**Crystals of space group Pm: formation energy, volume per atom and density**

For 14 crystals of space group Pm, the formation energy, volume per atom and density given below were calculated at the r2SCAN level using VASP 6.6.1.

| crystal | formation energy (eV/atom) | volume per atom (Å³) | density (g/cm³) |
|---|---|---|---|
| HfTiMoN3 | −1.4646 | 10.52 | 9.58 |
| Bi4Se4I3Cl | −0.6025 | 34.06 | 6.37 |
| CoNiPt2Ge4 | −0.3599 | 14.71 | 11.26 |
| ZrHf2NiSi4 | −0.5956 | 16.27 | 7.90 |
| Cu3Ag3Sn2 | 0.0848 | 16.53 | 9.44 |
| Al2RhRu | −1.0031 | 13.19 | 8.12 |
| Nb2BiSbO10 | −1.9777 | 13.97 | 5.74 |
| BiSb2As5Te6 | −0.0004 | 29.72 | 6.36 |
| Al3GaPN3 | −1.0044 | 12.68 | 3.66 |
| Zn4TeSe2S | −0.7673 | 23.31 | 5.16 |
| Hf2WSiO8 | −3.0044 | 10.97 | 8.79 |
| Ge6Sn2TeSe7 | −0.2050 | 25.40 | 5.53 |
| ZrHf5N4 | −1.6816 | 13.89 | 12.43 |
| Al2AsP | −0.6851 | 21.63 | 3.07 |

Of all entries, the volume per atom is largest for Bi4Se4I3Cl, at 34.06 Å³, and smallest for HfTiMoN3, at 10.52 Å³. A larger volume per atom is, for the most part, accompanied by a higher formation energy. The tendency does not hold for Bi4Se4I3Cl compared with Cu3Ag3Sn2. Although the volume per atom of Bi4Se4I3Cl is larger, 34.06 Å³ as opposed to 16.53 Å³, its formation energy of −0.6025 eV/atom is lower than the 0.0848 eV/atom of Cu3Ag3Sn2. Of the crystals listed, 3 contain selenium. Their mean volume per atom is 27.59 Å³, while that of the others is 15.83 Å³.